This table summarises the outward shift of the neighbours, gap between filled and empty levels and defect formation energy of 9 point defects in crystals that contain oxygen. The values are not measured but were calculated with PBEsol in the unnamed code.

```
crystal    crystal structure                                                               defect  mean outward shift of neighbours (Å)  gap between filled and empty levels (eV)  defect formation energy (eV)
AlPO4                    I-4  Al vacancy, −1% biaxial strain in the (001) plane, cell of 29 atoms                                 -0.06                                     0.167                        13.621
ZnSiO3                    Cm                           Si vacancy (5-fold site), cell of 29 atoms                                  0.25                                     0.000                        10.609
GaInO3                    Cm                           In vacancy (6-fold site), cell of 29 atoms                                  0.21                                     0.224                         8.732
TaAlO4                  P2/c                  O vacancy (next to 1 Al and 2 Ta), cell of 23 atoms                                  0.02                                     0.979                         6.301
Gd2O3                  P-3m1                            O vacancy (6-fold site), cell of 29 atoms                                  0.06                                     0.493                         6.066
MgZnO2                Pmc2_1                            O vacancy (site 2 of 2), cell of 31 atoms                                 -0.12                                     2.183                         4.730
In2O3                   Pbcn                            O vacancy (site 1 of 2), cell of 39 atoms                                 -0.01                                     0.779                         3.735
AlGa2InO6                 Cm            O vacancy (next to 1 Al, 2 Ga and 1 In), cell of 29 atoms                                 -0.05                                     1.837                         3.681
Ta3NbN4O4                 Cm                           N vacancy (next to 2 Ta), cell of 35 atoms                                  0.06                                     0.000                         3.538
```

As a rule, though with some exceptions, the crystals with a larger gap between filled and empty levels are those with a smaller outward shift of the neighbours. The O vacancy in TaAlO4 departs from this trend. Its gap between filled and empty levels is larger than that of the Al vacancy in AlPO4 (0.979 eV against 0.167 eV), yet its outward shift of the neighbours is larger (0.02 Å against -0.06 Å). The defects considered are neutral, and their energies refer to atoms exchanged with the pure elements.